**Band gap, mean nearest-neighbour distance and longitudinal speed of sound of crystals that contain selenium: calculated values**

Listed below are 9 crystals that contain selenium with their band gap, mean nearest-neighbour distance and longitudinal speed of sound, calculated in VASP 6.6.1 at the r2SCAN+rVV10 level. The column of mean atomic mass is derived from the formula alone.

\begin{tabular}{lrrrr}
\hline
crystal & mean atomic mass (u) & band gap (eV) & mean nearest-neighbour distance (Å) & longitudinal speed of sound (km/s) \\
\hline
ScSe (NiAs type) & 62.0 & 0.000 & 2.74 & 5.67 \\
GeSe (rock salt) & 75.8 & 0.000 & 2.80 & 4.79 \\
MgSnSe2 (P4/mmm) & 75.2 & 0.000 & 2.88 & 4.53 \\
CdSe (rock salt) & 95.7 & 0.000 & 2.83 & 4.14 \\
Cd2SeS (P-4m2) & 84.0 & 1.188 & 2.57 & 3.89 \\
Cd4Se3S (P3m1) & 89.8 & 1.090 & 2.61 & 3.72 \\
AlTlSe2 (I4/mcm) & 97.3 & 0.820 & 2.60 & 3.10 \\
AlGaTl2Se4 (I-42m) & 102.7 & 0.797 & 2.61 & 2.97 \\
GaTlSe2 (I4/mcm) & 108.0 & 0.749 & 2.63 & 2.85 \\
\hline
\end{tabular}

The longitudinal speed of sound is highest for ScSe, at 5.67 km/s, and lowest for GaTlSe2, at 2.85 km/s. As a tendency, the crystals with the higher longitudinal speeds of sound have the lower mean atomic masses.

Compared with MgSnSe2, GeSe has a higher longitudinal speed of sound (4.79 km/s against 4.53 km/s) but a mean atomic mass that is higher (75.8 u against 75.2 u). This pair runs against the tendency. Averaged over the 3 crystals that contain thallium, the longitudinal speed of sound is 2.97 km/s. For the remaining crystals it is 4.46 km/s.